The table below lists mean nearest-neighbour distance and surface energy for 11 films with (110) faces. All values were calculated with MACE-MPA-0 in MACE 0.3.16.

| crystal | crystal structure | film | mean nearest-neighbour distance (Å) | surface energy (J/m²) |
|---|---|---|---|---|
| SnSe(110) | rock salt | 8.4 Å | 2.797 | 0.154 |
| TiZn(110) | CsCl type | 6.6 Å | 2.689 | 1.735 |
| VMnB8(110) | P2/m | 9.8 Å | 1.789 | 2.212 |
| Al3PN2(110) | Cmc2_1 | 10.1 Å | 1.963 | 1.205 |
| InAs(110) | zinc blende | 8.8 Å | 2.651 | 0.455 |
| NiCu(110) | P4/nmm | 7.0 Å | 2.454 | 2.016 |
| NaCl(110) | rock salt | 4.0 Å | 2.638 | 0.309 |
| RbAu(110) | CsCl type | 11.9 Å | 3.519 | 0.170 |
| Rb2Se(110) | antifluorite | 23.0 Å | 3.472 | 0.205 |
| AlNi(110) | CsCl type | 8.2 Å | 2.461 | 1.563 |
| MoSiGe(110) | I4mm | 6.9 Å | 2.596 | 1.593 |

In most cases, a higher surface energy goes with a smaller mean nearest-neighbour distance. The trend fails for TiZn(110) and Al3PN2(110). Of the two, TiZn(110) has the higher surface energy, at 1.735 J/m² against 1.205 J/m². Yet its mean nearest-neighbour distance of 2.689 Å is larger than the 1.963 Å of Al3PN2(110). The mean nearest-neighbour distance of RbAu(110) is the largest in the set (3.519 Å). The mean nearest-neighbour distance of VMnB8(110) is the smallest (1.789 Å).